Calculations with PBE in VASP supply the formation energy, volume per atom and maximum atomic spin moment of 10 crystals that contain nickel, and these values make up the table below. The mean atomic mass is given for reference. It is determined by the formula rather than by the calculations.

```
crystal      structure  formation energy (eV/atom)  volume per atom (Å³)  mean atomic mass (u)  max. spin moment of an atom (μB)
La11Ni4Hg9        Cmmm                       −0.48                 26.68                 148.7                               0.0
La3CoNi2Hg        Cmcm                       −0.28                 22.25                 113.4                               0.0
Lu2NiRh2Ge5       Ibam                       −0.66                 17.33                  97.8                               0.0
LaZnNi2       P6_3/mmc                       −0.34                 16.65                  80.4                               0.0
ZrNbNi2Ge2          Pm                       −0.59                 15.13                  74.5                               0.0
Mn2NiAg         P4/mmm                        0.13                 14.49                  69.1                               3.7
LaNi5           P6/mmm                       −0.29                 14.37                  72.1                               0.3
MnNi2W3C         Fd-3m                       −0.06                 12.30                 105.1                               2.1
Co2Ni3Cu            Cm                        0.04                 11.07                  59.6                               1.8
Ni4N              R-3m                        0.29                 10.15                  49.8                               0.7
```

A general tendency may be observed here: the higher the formation energy, the larger, as a rule, the maximum atomic spin moment. Consider, as a counterexample, Ni4N and MnNi2W3C. The formation energy is 0.29 eV/atom for Ni4N and −0.06 eV/atom for MnNi2W3C, whereas the maximum atomic spin moment is 0.7 μB and 2.1 μB, so the maximum atomic spin moment of Ni4N is smaller despite its higher formation energy. Grouping the table, we obtain a mean maximum atomic spin moment of 0.1 μB for the 4 crystals that contain lanthanum and of 1.4 μB for all others. The volumes from PBE are usually a little larger than the measured values, and the densities correspondingly a little too low. It should be borne in mind that calculations of this kind do not show whether all of these crystals can be made. Some of them exist only on paper.